Formation energy, maximum zone-centre phonon frequency without LO shift, minimum optical phonon frequency and mean nearest-neighbour distance for a set of crystals that contain platinum

Below are the formation energy, maximum zone-centre phonon frequency without LO shift, minimum optical phonon frequency and mean nearest-neighbour distance of 8 crystals that contain platinum. The values are results of SevenNet-l3i5 calculations carried out with SevenNet 0.13.0.

| crystal | structure | formation energy (eV/atom) | max. phonon at Γ, no LO shift (cm⁻¹) | min. optical phonon at Γ (cm⁻¹) | mean nearest-neighbour distance (Å) |
|---|---|---|---|---|---|
| Ga2Pt3Sn2 | Cm | -0.5080 | 205 | 49.74 | 2.627 |
| Al5NiPt4 | P3m1 | -0.7408 | 326 | 53.51 | 2.516 |
| NiPtRu2Si8 | R3m | -0.4189 | 386 | 50.26 | 2.389 |
| Al4CoNiPt2 | Pm | -0.8127 | 348 | 83.77 | 2.446 |
| FePtAs | P-62m | -0.0411 | 225 | -63.87 | 2.470 |
| FeCo2Pt | Cm | -0.0753 | 296 | 38.60 | 2.422 |
| Ni3PtSi2Sn2 | Pm | -0.4257 | 384 | 81.11 | 2.401 |
| CuPtSb | half-Heusler | -0.2811 | 173 | 109.68 | 2.647 |

The largest mean nearest-neighbour distance in the table is that of CuPtSb, 2.647 Å, and the smallest is that of NiPtRu2Si8, 2.389 Å. For most crystals in the table, a higher maximum zone-centre phonon frequency without LO shift corresponds to a smaller mean nearest-neighbour distance. Al5NiPt4 has a higher maximum zone-centre phonon frequency without LO shift than FePtAs (326 cm⁻¹ against 225 cm⁻¹), but its mean nearest-neighbour distance is larger (2.516 Å against 2.470 Å).

Imaginary phonon frequencies appear in the table with a negative sign. Their presence shows that the structure cannot remain stable in this form.